We calculated effective hole mass and minimum direct gap for 14 sheets that contain tin. The method was PBEsol and the program was GPAW 26.7.0. The results are collected in the table below.

| crystal | hole mass (mₑ) | minimum direct gap (eV) |
|---|---|---|
| SnPHS3 | 0.902 | 2.168 |
| Pt3SnS8 | 0.633 | 1.643 |
| GeSnPCl | 0.317 | 1.271 |
| SnSe2 | 0.341 | 1.114 |
| Sn4TeSeS2 | 0.151 | 0.805 |
| CdSnS2 | 0.608 | 2.055 |
| HfSn3S8 | 0.341 | 1.257 |
| SnIBr | 1.059 | 2.576 |
| ZrSn3S8 | 0.349 | 1.214 |
| ZrSn2S6 | 0.330 | 1.339 |
| Ge5SnTe3Se3 | 0.151 | 0.717 |
| Sn4SeS7 | 0.469 | 1.379 |
| Ge5SnSe3O3 | 0.734 | 1.712 |
| Ge5SnSe3S3 | 0.170 | 1.085 |

The largest minimum direct gap in this set belongs to SnIBr, and the smallest minimum direct gap belongs to Ge5SnTe3Se3. Their values are 2.576 eV and 0.717 eV. Most crystals with a larger effective hole mass also have a larger minimum direct gap. This is a tendency, not a strict rule.

Not every pair fits. Compare ZrSn3S8 (effective hole mass 0.349 mₑ, minimum direct gap 1.214 eV) with ZrSn2S6 (effective hole mass 0.330 mₑ, minimum direct gap 1.339 eV). The effective hole mass is larger for ZrSn3S8, and yet the minimum direct gap is smaller. The same kind of exception appears for SnSe2 and GeSnPCl. Although SnSe2 has the larger effective hole mass of the two (0.341 mₑ against 0.317 mₑ), its minimum direct gap of 1.114 eV is smaller than that of GeSnPCl, which is 1.271 eV. Of the crystals in the table, 6 contain selenium. These have a mean minimum direct gap of 1.135 eV. The other crystals have a mean of 1.690 eV.